Ionisation energy, electron affinity and minimum direct gap in a set of films with (11-20) faces

For 12 films with (11-20) faces we calculated the ionisation energy, electron affinity and minimum direct gap with PBE0@PBE, using GPAW 26.7.0, and the results are collected in the following table. The crystal structures had been relaxed with PBE before these calculations.

```
crystal         crystal structure             film  ionisation energy (eV)  electron affinity (eV)  minimum direct gap (eV)
CdHgS2(11-20)                 R3m            8.4 Å                    6.81                     4.2                      2.6
AlGaO3(11-20)                 R-3            7.4 Å                    8.79                     4.1                      4.7
AlH3(11-20)                  R-3c            6.7 Å                    7.57                     3.5                      4.4
ZnCdSeS(11-20)               P3m1            6.2 Å                    7.07                     3.4                      3.7
AlP(11-20)               wurtzite           11.7 Å                    6.59                     3.3                      3.2
GaAlSb2(11-20)                R3m            4.4 Å                    5.65                     3.2                      2.6
Zn2TeSe(11-20)                R3m            6.3 Å                    6.42                     3.1                      3.3
CdPbSeS(11-20)                R3m           10.6 Å                    6.15                     3.1                      3.2
SnPbSeS(11-20)                R3m            8.5 Å                    5.20                     3.0                      2.3
SiGe(11-20)              wurtzite  9.9 Å, H-capped                    5.29                     2.7                      3.0
BN(11-20)                wurtzite           12.8 Å                    7.92                     1.7                      6.5
LaYO3(11-20)                 P3m1            7.6 Å                    5.77                     0.8                      5.2
```

AlGaO3(11-20) has the highest ionisation energy here, 8.79 eV, while SnPbSeS(11-20) has the lowest ionisation energy, 5.20 eV. The minimum direct gap and the ionisation energy mostly rise together here. LaYO3(11-20) and CdHgS2(11-20) go against this. Although LaYO3(11-20) has the larger minimum direct gap of the two, 5.2 eV against 2.6 eV, its ionisation energy is lower, 5.77 eV against 6.81 eV.